## Data set: point defects in crystals that contain nitrogen and their distance to the site's neighbours, substitution energy, change in volume per atom and density of states near the Fermi level

We consider 14 point defects in crystals that contain nitrogen. For each of them, distance to the site's neighbours, substitution energy, change in volume per atom and density of states near the Fermi level were calculated with PBE, using VASP.

```
crystal,crystal structure,defect,mean distance to neighbours (Å),substitution energy (eV),change in volume (%),DOS within 0.4 eV of the Fermi level (states/eV per atom)
V2CN,P4/mmm,"Ta-doped, cell of 32 atoms",2.129,0.10,2.000,0.7
Ti3CN2,P-3m1,"Sn-doped, cell of 24 atoms",2.171,6.67,3.172,0.4
ZrWN2,P-6m2,"Mo-doped, cell of 32 atoms",2.228,-0.69,0.119,0.4
Hf2Ti2C3N,R-3m,"Nb-doped, cell of 32 atoms",2.236,0.30,0.535,0.2
Hf3TiN4,R-3m,"C-doped, cell of 32 atoms",2.252,1.17,0.503,0.3
TiN,rock salt,"Bi-doped, cell of 32 atoms",2.288,8.81,4.975,0.4
ZrHf3N4,Pm-3m,"Sn-doped, cell of 32 atoms",2.288,6.25,1.257,0.3
ZrHfCN,P4/mmm,"Ti-doped, cell of 32 atoms",2.301,0.59,-0.820,0.2
HfWN2,P-6m2,"O-doped, cell of 36 atoms",2.353,-0.43,0.290,0.4
Zr2TiN3,I4/mmm,"Bi-doped, cell of 30 atoms",2.386,7.46,2.899,0.4
Ti2NbCN2,P3m1,"Se-doped, cell of 24 atoms",2.462,2.90,5.872,0.4
Zr2HfN3,I4/mmm,"Pb-doped, cell of 30 atoms",2.491,6.54,3.270,0.3
Zr2CN,P4/mmm,"S-doped, cell of 32 atoms",2.503,1.66,2.828,0.3
Hf5C2N3,R-3m,"Se-doped, cell of 30 atoms",2.565,3.73,4.405,0.2
```

The change in volume per atom ranges from -0.820 % for Ti-doped ZrHfCN to 5.872 % for Se-doped Ti2NbCN2. So Se-doped Ti2NbCN2 has the largest value, and Ti-doped ZrHfCN has the smallest. The change in volume per atom and the substitution energy go roughly hand in hand here. A larger change in volume per atom generally comes with a higher substitution energy. Se-doped Ti2NbCN2 and Bi-doped Zr2TiN3 run against this tendency. Although Se-doped Ti2NbCN2 has the larger change in volume per atom (5.872 %, compared with 2.899 % for Bi-doped Zr2TiN3), its substitution energy of 2.90 eV is lower than the 7.46 eV of Bi-doped Zr2TiN3. We find the same kind of exception for Ta-doped V2CN and C-doped Hf3TiN4. Here Ta-doped V2CN has the larger change in volume per atom, 2.000 % compared with 0.503 %. Its substitution energy should then follow the tendency. Instead, the substitution energy of Ta-doped V2CN is lower, at 0.10 eV compared with 1.17 eV for C-doped Hf3TiN4.

Every defect in this exercise is neutral. The defect energies are taken relative to the pure elements.